The following table contains calculated values of maximum shift of a host atom, defect formation energy and outward shift of the neighbours for 13 point defects in crystals that contain iron. The calculations were carried out in UPET 0.3.1 with PET-OMat-S.

| crystal | crystal structure | defect | max. shift of a host atom (Å) | defect formation energy (eV) | mean outward shift of neighbours (Å) |
|---|---|---|---|---|---|
| Cs2CdFeC6N6 | Fm-3m | N vacancy, cell of 31 atoms | 0.76 | 4.032 | -0.359 |
| LiFeP | P4/nmm | P vacancy, cell of 23 atoms | 0.23 | 3.946 | -0.135 |
| ZrFe2 | cubic Laves | Zr-on-Fe antisite, cell of 24 atoms | 0.09 | 2.466 | 0.078 |
| Fe7Ni | Cmmm | Ni vacancy, cell of 31 atoms | 0.10 | 1.947 | -0.092 |
| BaAl9Fe2 | P6/mmm | Fe vacancy, cell of 23 atoms | 0.10 | 1.431 | 0.002 |
| FePt | R-3m | Fe vacancy, cell of 31 atoms | 0.03 | 1.293 | -0.001 |
| FePd3 | Cu3Au type | Fe vacancy, cell of 31 atoms | 0.01 | 0.912 | 0.008 |
| Fe6NiPt | Fm-3m | Fe-on-Pt antisite, cell of 32 atoms | 0.04 | 0.891 | -0.043 |
| FeNiPt2 | P4/mmm | Fe-on-Pt antisite, cell of 32 atoms | 0.05 | 0.243 | -0.040 |
| FeCo | CsCl type | Co-on-Fe antisite, cell of 32 atoms | 0.03 | 0.173 | 0.018 |
| FeCo8Ni3 | P-31m | Co-on-Ni antisite (site 2 of 2), cell of 36 atoms | 0.01 | -0.028 | -0.006 |
| Fe6PdPt | P4/mmm | Pd-on-Fe antisite (site 2 of 2), cell of 32 atoms | 0.04 | -0.262 | 0.028 |
| FePd | NiAs type | Pd-on-Fe antisite, cell of 36 atoms | 0.06 | -0.375 | 0.043 |

As a rule, crystals with a higher defect formation energy are seen to have a larger maximum shift of a host atom as well, although there are exceptions. An exception to this tendency is formed by the Fe vacancy in FePd3 and the Pd-on-Fe antisite in FePd. The defect formation energy of the Fe vacancy in FePd3 is higher (0.912 eV against -0.375 eV), yet its maximum shift of a host atom (0.01 Å) is smaller than that of the Pd-on-Fe antisite in FePd (0.06 Å). The defects are neutral, and their energies are given for atoms exchanged with the pure elements.